The following table contains the calculated maximum shift of a host atom and outward shift of the neighbours for 11 titanium vacancies. All values were obtained with GFN1-xTB in tblite 0.8.0.

```
crystal  crystal structure                                                                  defect  max. shift of a host atom (Å)  mean outward shift of neighbours (Å)
Ti                     hcp  Ti vacancy, +2.4% biaxial strain in the (0001) plane, cell of 35 atoms                           0.02                                  0.00
Ti3SeS5                  –                       Ti vacancy (next to 6 S), sheet, cell of 26 atoms                           1.64                                  0.34
Ti6CN5                C2/m                      Ti vacancy (next to 2 C and 4 N), cell of 23 atoms                           0.12                                  0.08
Ti8C5                 R-3m                              Ti vacancy (3-fold site), cell of 25 atoms                           0.09                                  0.09
Ti4MoN5               C2/m                              Ti vacancy (site 2 of 2), cell of 29 atoms                           0.20                                  0.13
Ti2N              P4_2/mnm                                            Ti vacancy, cell of 23 atoms                           0.17                                  0.03
HfTi5N6               C2/m                              Ti vacancy (site 2 of 3), cell of 23 atoms                           0.16                                  0.11
ZrTi4N5               I4/m                                            Ti vacancy, cell of 29 atoms                           0.16                                  0.12
Ti2CN                P-3m1                      Ti vacancy (next to 3 C and 3 N), cell of 47 atoms                           0.10                                  0.09
TiN              NiAs type                                            Ti vacancy, cell of 35 atoms                           0.14                                  0.13
TiSi5C6               P3m1                                            Ti vacancy, cell of 47 atoms                           1.23                                  0.62
```

A tendency was seen for the outward shift of the neighbours to be larger in crystals with a larger maximum shift of a host atom. Compared with the Ti vacancy in TiN, the Ti vacancy in Ti2N had a larger maximum shift of a host atom (0.17 Å against 0.14 Å) but a smaller outward shift of the neighbours (0.03 Å against 0.13 Å), contrary to the trend. The mean outward shift of the neighbours was 0.10 Å among the 7 crystals that contain nitrogen and 0.26 Å among those that did not. With 0.62 Å, the Ti vacancy in TiSi5C6 showed the largest outward shift of the neighbours of all entries. At the other end, the outward shift of the neighbours of the Ti vacancy in Ti was 0.00 Å.